Below are 10 films with (100) faces. For each one, the table gives surface energy, maximum atomic spin moment and density of states near the Fermi level. The values come from PBE calculations in VASP.

| crystal | crystal structure | film | surface energy (J/m²) | max. spin moment of an atom (μB) | DOS within 0.2 eV of the Fermi level (states/eV per atom) |
|---|---|---|---|---|---|
| VMnO4(100) | Cmmm | 6.4 Å | 0.45 | 2.85 | 0.3 |
| NbVO4(100) | P-42_1m | 7.1 Å | 0.87 | 1.87 | 0.4 |
| LuMnCoSi2(100) | I-4m2 | 3.9 Å | 1.83 | 3.30 | 0.8 |
| Al2CoNi(100) | I4/mmm | 4.1 Å | 1.86 | 0.00 | 0.8 |
| MnAlGe(100) | P4/nmm | 5.8 Å | 1.44 | 2.80 | 0.8 |
| Fe4Ni(100) | C2/m | 17.5 Å | 2.65 | 2.84 | 1.0 |
| FeCo(100) | Cmmm | 7.1 Å | 2.49 | 2.96 | 1.0 |
| Ni5Pt(100) | Cmmm | 5.4 Å | 2.12 | 0.80 | 1.7 |
| Ni3Pt(100) | C2/m | 8.5 Å | 1.76 | 0.77 | 1.7 |
| SmPtSi3(100) | I4mm | 4.3 Å | 1.04 | 5.43 | 1.8 |

There is no clear link between surface energy and maximum atomic spin moment in these data. Compare LuMnCoSi2(100) and Al2CoNi(100). The surface energy is almost equal (1.83 J/m², 1.86 J/m²). The maximum atomic spin moment is not (3.30 μB, 0.00 μB). Consider the 4 crystals that contain nickel. On average their maximum atomic spin moment is 1.10 μB. The remaining crystals average 3.20 μB.